Table of electron affinity, minimum direct gap and ionisation energy for films with (11-20) faces that contain phosphorus

The table below lists the electron affinity, minimum direct gap and ionisation energy of 9 films with (11-20) faces that contain phosphorus, all calculated with LDA in GPAW 26.7.0. Before these calculations, the structures were relaxed with PBEsol, which is a different method from the one used for the values here.

| crystal | crystal structure | film | electron affinity (eV) | minimum direct gap (eV) | ionisation energy (eV) |
|---|---|---|---|---|---|
| GaIn2P3(11-20) | P3m1 | 8.1 Å | 4.246 | 1.4 | 5.465 |
| B4PN3(11-20) | P3m1 | 4.0 Å | 5.051 | 0.2 | 5.201 |
| AlGaInP3(11-20) | P3m1 | 5.9 Å | 5.149 | 0.6 | 5.652 |
| Al2GaAs2P(11-20) | P3m1 | 5.9 Å | 5.269 | 0.4 | 5.556 |
| Cd2PI(11-20) | R3m | 6.5 Å | 4.069 | 1.5 | 5.571 |
| AlP(11-20) | wurtzite | 5.8 Å | 4.729 | 1.4 | 5.939 |
| GaTlAsP(11-20) | P3m1 | 4.1 Å | 3.885 | 1.7 | 5.492 |
| GaInSbP(11-20) | R3m | 4.2 Å | 3.974 | 1.6 | 5.303 |
| AlGaSbP(11-20) | P3m1 | 8.2 Å | 4.100 | 1.2 | 5.256 |

As a rough guide, the crystals whose electron affinity is larger are mostly the ones whose minimum direct gap is smaller. Compare AlP(11-20) with AlGaSbP(11-20): the electron affinity is 4.729 eV for AlP(11-20) and 4.100 eV for AlGaSbP(11-20), so AlP(11-20) has the larger electron affinity. Even so, its minimum direct gap of 1.4 eV is larger than the 1.2 eV of AlGaSbP(11-20).